Computed minimum direct gap and mean nearest-neighbour distance of crystals that contain arsenic

Calculated here with PBEsol in VASP 6.6.1: minimum direct gap and mean nearest-neighbour distance of 19 crystals that contain arsenic, one row per crystal.

| crystal | structure | minimum direct gap (eV) | mean nearest-neighbour distance (Å) |
|---|---|---|---|
| Al2Ga2Sb3As | Pm | 0.15 | 2.567 |
| Al2In5As6P | Imm2 | 0.24 | 2.558 |
| Al6SbAs2P3 | P3m1 | 0.37 | 2.417 |
| Sb2As2Te3S3 | Cm | 0.46 | 2.626 |
| Ga2In2AsP3 | Cm | 0.58 | 2.417 |
| B2BiAs | P-4m2 | 0.74 | 2.170 |
| GaBSbAs | R3m | 0.78 | 2.222 |
| Al2BAs3 | I-4m2 | 0.82 | 2.301 |
| AlGa4As4P | Imm2 | 0.90 | 2.416 |
| Mg3As2 | P-3m1 | 0.90 | 2.665 |
| KTl2AsO4 | I-42m | 0.92 | 2.095 |
| K4BeAs2 | R-3m | 0.95 | 2.800 |
| Cs4ZnAsP | R3m | 1.15 | 3.009 |
| NaAsSe2 | R-3m | 1.27 | 2.769 |
| Al2AsP | F-43m | 1.29 | 2.397 |
| Al5InAs3P3 | Cm | 1.57 | 2.409 |
| RbLuAsI | R3m | 1.99 | 3.017 |
| Sn2As2O7 | P2_1/c | 2.15 | 1.774 |
| Na6AsPO8 | P23 | 3.34 | 1.889 |

The largest mean nearest-neighbour distance in the table belongs to RbLuAsI (3.017 Å), the smallest mean nearest-neighbour distance to Sn2As2O7 (1.774 Å). Knowing the minimum direct gap of a crystal here says little about its mean nearest-neighbour distance.